This table lists 10 point defects in crystals that contain sulfur. For each one it gives the substitution energy and gap between filled and empty levels. All values were calculated with PBEsol in VASP.

<table>
<tr><th>crystal</th><th>crystal structure</th><th>defect</th><th>substitution energy (eV)</th><th>gap between filled and empty levels (eV)</th></tr>
<tr><td>MgZnSeS</td><td>P3m1</td><td>Te-doped, cell of 36 atoms</td><td>0.71</td><td>1.8</td></tr>
<tr><td>AlAgS2</td><td>P3m1</td><td>Sc-doped, cell of 36 atoms</td><td>-1.84</td><td>1.7</td></tr>
<tr><td>BaS2</td><td>C2/c</td><td>Te-doped, cell of 24 atoms</td><td>0.80</td><td>1.2</td></tr>
<tr><td>CdS</td><td>zinc blende</td><td>Te-doped, cell of 32 atoms</td><td>2.74</td><td>0.5</td></tr>
<tr><td>ZrSO</td><td>P2_13</td><td>N-doped, cell of 24 atoms</td><td>3.18</td><td>0.1</td></tr>
<tr><td>Ce2ZrS6</td><td>P-3m1</td><td>La-doped, cell of 36 atoms</td><td>0.01</td><td>0.0</td></tr>
<tr><td>MgCdHgS3</td><td>P3m1</td><td>In-doped, cell of 24 atoms</td><td>-0.23</td><td>0.0</td></tr>
<tr><td>PdPtS2</td><td>Pmm2</td><td>Cu-doped, cell of 32 atoms</td><td>0.64</td><td>0.0</td></tr>
<tr><td>ZnHgSeS</td><td>Pmm2</td><td>In-doped, cell of 32 atoms</td><td>-0.14</td><td>0.0</td></tr>
<tr><td>Mn2SeS</td><td>R-3m</td><td>I-doped, cell of 28 atoms</td><td>0.83</td><td>0.0</td></tr>
</table>

Compare the gap between filled and empty levels with the substitution energy. There's no clear pattern in this table.

The defect energies are for neutral defects. The reference is the pure elements, which the atoms are exchanged with.